## Films with (100) faces: ionisation energy, electron affinity and minimum direct gap

With the unnamed code, the ionisation energy, electron affinity and minimum direct gap were computed at the HSE06 level for 16 films with (100) faces, which are collected in the following table. The crystal structures used here had been relaxed beforehand with PBEsol.

| crystal | crystal structure | film | ionisation energy (eV) | electron affinity (eV) | minimum direct gap (eV) |
|---|---|---|---|---|---|
| SiO2(100) | P4_12_12 | 7.5 Å | 9.347 | 1.77 | 7.6 |
| PbO2(100) | Pbcn | 7.6 Å | 8.625 | 7.35 | 1.3 |
| SrTiO3(100) | I4/mcm | 8.2 Å | 7.175 | 3.16 | 4.0 |
| PbClF(100) | P4/nmm | 10.2 Å | 7.013 | 2.41 | 4.7 |
| SrCaTi2O6(100) | I-42m | 5.4 Å | 6.603 | 1.68 | 4.9 |
| Na3LiAgBr2Cl3(100) | Imm2 | 7.9 Å | 6.515 | 2.55 | 4.1 |
| Na3VO4(100) | I-42m | 12.5 Å | 6.455 | 2.58 | 3.9 |
| Y2O3(100) | C2/m | 18.2 Å | 6.093 | 1.28 | 4.8 |
| Al3In2P5(100) | Imm2 | 8.0 Å | 6.086 | 3.91 | 2.2 |
| Sr2SO3(100) | – | 10 Å, S at the surface | 5.953 | 2.70 | 3.2 |
| Cs3Rb3IBr2Cl3(100) | Cmm2 | 8.7 Å | 5.721 | 1.05 | 4.7 |
| In2CuAgS4(100) | I-4 | 8.4 Å | 5.624 | 4.03 | 1.6 |
| BaCu2PbO3(100) | – | 13 Å, Pb at the surface | 5.121 | 3.14 | 2.1 |
| AlGaInSb3(100) | Imm2 | 8.9 Å | 4.970 | 3.75 | 1.3 |
| YSc2InN4(100) | I-4m2 | 11.6 Å | 4.182 | 2.22 | 2.0 |
| Sr2Ca2Bi2O(100) | Imm2 | 9.6 Å | 3.163 | 2.56 | 0.6 |

Crystals with a larger electron affinity tend to have a smaller minimum direct gap. Against this tendency, the minimum direct gap of Al3In2P5(100) (2.2 eV) is larger than that of Sr2Ca2Bi2O(100) (0.6 eV), even though the electron affinity of Al3In2P5(100) (3.91 eV) is larger than that of Sr2Ca2Bi2O(100) (2.56 eV). A similar electron affinity does not imply a similar minimum direct gap, as seen for Na3LiAgBr2Cl3(100) (2.55 eV, 4.1 eV) and Sr2Ca2Bi2O(100) (2.56 eV, 0.6 eV). Of all entries, SiO2(100) has the largest minimum direct gap, at 7.6 eV, and Sr2Ca2Bi2O(100) the smallest, at 0.6 eV.